What follows is a table of 13 crystals that contain niobium with their formation energy, density and mean nearest-neighbour distance, each value calculated with r2SCAN in VASP.

| crystal | structure | formation energy (eV/atom) | density (g/cm³) | mean nearest-neighbour distance (Å) |
|---|---|---|---|---|
| NbIr6Mo | P-6m2 | -0.531 | 19.002 | 2.722 |
| TiTaNb2Ni8 | R3m | -0.216 | 9.728 | 2.474 |
| LuNbO4 | I4_1/amd | -3.345 | 6.521 | 1.907 |
| Nb2S5 | C2/m | -0.787 | 2.744 | 2.287 |
| Zr3NbN4 | Imma | -1.774 | 7.476 | 2.246 |
| ZrTi3Nb2N6 | P3m1 | -1.685 | 6.745 | 2.157 |
| ZrHfNb2S8 | C2/m | -1.465 | 4.564 | 2.495 |
| YNbN2 | P6_3/mmc | -1.706 | 7.155 | 2.280 |
| Zr2NbCN2 | P3m1 | -1.487 | 7.301 | 2.256 |
| Ta2NbW3C5 | P1 | -0.298 | 13.876 | 2.131 |
| TiTaNbAl5 | P4/mmm | -0.387 | 5.886 | 2.790 |
| TaNbGa6 | P4/mmm | -0.277 | 9.211 | 2.680 |
| TaNbO4 | Pmmm | -2.823 | 7.933 | 2.006 |

TiTaNb2Ni8 comes out with the highest formation energy in the table (-0.216 eV/atom), and LuNbO4 with the lowest formation energy (-3.345 eV/atom). The mean nearest-neighbour distance and the formation energy broadly go together here, so that a larger mean nearest-neighbour distance usually comes with a higher formation energy.

An example that does not follow the pattern is ZrHfNb2S8, whose mean nearest-neighbour distance of 2.495 Å exceeds the 2.131 Å of Ta2NbW3C5, while the formation energy of ZrHfNb2S8 (-1.465 eV/atom) is lower than that of Ta2NbW3C5 (-0.298 eV/atom). ZrTi3Nb2N6 and Ta2NbW3C5 have nearly the same mean nearest-neighbour distance, 2.157 Å and 2.131 Å, yet their formation energies differ clearly, at -1.685 eV/atom and -0.298 eV/atom.